Listed here are 11 films that contain oxygen together with their ionisation energy and surface energy, as calculated in VASP at the PBE level.

```
crystal,crystal structure,film,ionisation energy (eV),surface energy (J/m²)
Bi4PClO4(010),C2/m,7.8 Å,4.53,0.5
Mg2Zn3O5(100),C2/m,3.4 Å,4.93,0.8
NaAuO2(100),C2/m,11.9 Å,5.53,0.2
AlIn2Cu3O6(100),C2/m,7.1 Å,5.62,1.6
Pb2O3(010),P2_1/c,5.8 Å,5.65,0.4
AlBiO3(11-20),R3c,10.8 Å,5.73,1.1
MnMoO4(001),P2/c,5.0 Å,5.88,0.4
AlInHgO4(11-20),R3m,6.7 Å,6.09,0.5
CsLiTeO4(100),I-4,12.1 Å,6.65,0.2
TiO2(100),rutile,11.6 Å,7.61,0.6
SnO2(100),Pbcn,9.6 Å,7.91,1.5
```

No clear trend links the surface energy to the ionisation energy among these crystals.